A look at change in volume per atom and density of states near the Fermi level in point defects in crystals that contain tungsten

For 11 point defects in crystals that contain tungsten, we calculated the change in volume per atom and density of states near the Fermi level. The calculations used PBEsol and were carried out in the unnamed plane-wave code.

```json
[
  {"crystal": "ReW6", "crystal structure": "C2/m", "defect": "8.33% V", "change in volume (%)": -1.2, "DOS within 0.4 eV of the Fermi level (states/eV per atom)": 0.6},
  {"crystal": "WP", "crystal structure": "WC type", "defect": "B-doped, cell of 36 atoms", "change in volume (%)": -1.2, "DOS within 0.4 eV of the Fermi level (states/eV per atom)": 0.4},
  {"crystal": "NbWCN", "crystal structure": "Pmm2", "defect": "Zr-doped, −4.5% biaxial strain in the (010) plane, cell of 32 atoms", "change in volume (%)": 1.1, "DOS within 0.4 eV of the Fermi level (states/eV per atom)": 0.2},
  {"crystal": "W3MoSi8", "crystal structure": "P2/m", "defect": "12.5% In", "change in volume (%)": 5.5, "DOS within 0.4 eV of the Fermi level (states/eV per atom)": 0.2},
  {"crystal": "W", "crystal structure": "bcc", "defect": "Pd-doped, cell of 32 atoms", "change in volume (%)": -0.1, "DOS within 0.4 eV of the Fermi level (states/eV per atom)": 0.5},
  {"crystal": "NbWMo", "crystal structure": "P3m1", "defect": "Pb-doped, cell of 27 atoms", "change in volume (%)": 1.1, "DOS within 0.4 eV of the Fermi level (states/eV per atom)": 0.6},
  {"crystal": "Zr2W2C3", "crystal structure": "R3m", "defect": "P-doped, cell of 28 atoms", "change in volume (%)": 3.3, "DOS within 0.4 eV of the Fermi level (states/eV per atom)": 0.4},
  {"crystal": "TiTaW2", "crystal structure": "P2/m", "defect": "25% Bi", "change in volume (%)": 6.0, "DOS within 0.4 eV of the Fermi level (states/eV per atom)": 0.8},
  {"crystal": "W2B", "crystal structure": "I4/mcm", "defect": "Zr-doped, cell of 24 atoms", "change in volume (%)": 1.5, "DOS within 0.4 eV of the Fermi level (states/eV per atom)": 0.5},
  {"crystal": "WN", "crystal structure": "WC type", "defect": "5.56% F", "change in volume (%)": 2.2, "DOS within 0.4 eV of the Fermi level (states/eV per atom)": 0.5},
  {"crystal": "W3Mo2", "crystal structure": "Fmmm", "defect": "4.76% Nb", "change in volume (%)": 0.3, "DOS within 0.4 eV of the Fermi level (states/eV per atom)": 0.5}
]
```

In this table, the density of states near the Fermi level and the change in volume per atom show no clear relation.